On the formation energy and density of states near the Fermi level of crystals of four elements

This table collects calculated values of formation energy and density of states near the Fermi level for 12 crystals of four elements. The calculations used PBE+D3(BJ) as implemented in the unnamed code. The mean atomic mass is not a result of the calculations. It follows directly from the formula.

| crystal | structure | mean atomic mass (u) | formation energy (eV/atom) | DOS within 0.2 eV of the Fermi level (states/eV per atom) |
|---|---|---|---|---|
| ZrHfTiN3 | P3m1 | 60 | -1.83 | 0.342 |
| Mg2HgSnO4 | R3m | 54 | -1.74 | 0.036 |
| ZrTaTeS3 | P3m1 | 83 | -1.11 | 0.811 |
| NbReSe2S2 | P3m1 | 84 | -0.65 | 0.739 |
| TiPtTe2Se2 | P3m1 | 109 | -0.60 | 0.378 |
| TiWSnSe6 | Cm | 92 | -0.57 | 0.422 |
| YAsTe2Se2 | P-6m2 | 96 | -0.55 | 0.618 |
| YPTe2Se2 | P-6m2 | 89 | -0.48 | 0.432 |
| NaGaSeS | P-6m2 | 51 | -0.34 | 0.472 |
| Sn3TeSe4S | P3m1 | 92 | -0.33 | 0.186 |
| VAsSe2S2 | P3m1 | 58 | -0.33 | 0.401 |
| TaMoI2N2 | P-6m2 | 93 | 0.07 | 0.693 |

The formation energy is highest for TaMoI2N2 (0.07 eV/atom). It is lowest for ZrHfTiN3 (-1.83 eV/atom). No clear trend links the formation energy to the mean atomic mass here. Of the crystals in the table, 8 contain selenium. Their formation energy averages -0.48 eV/atom, against -1.15 eV/atom for the others.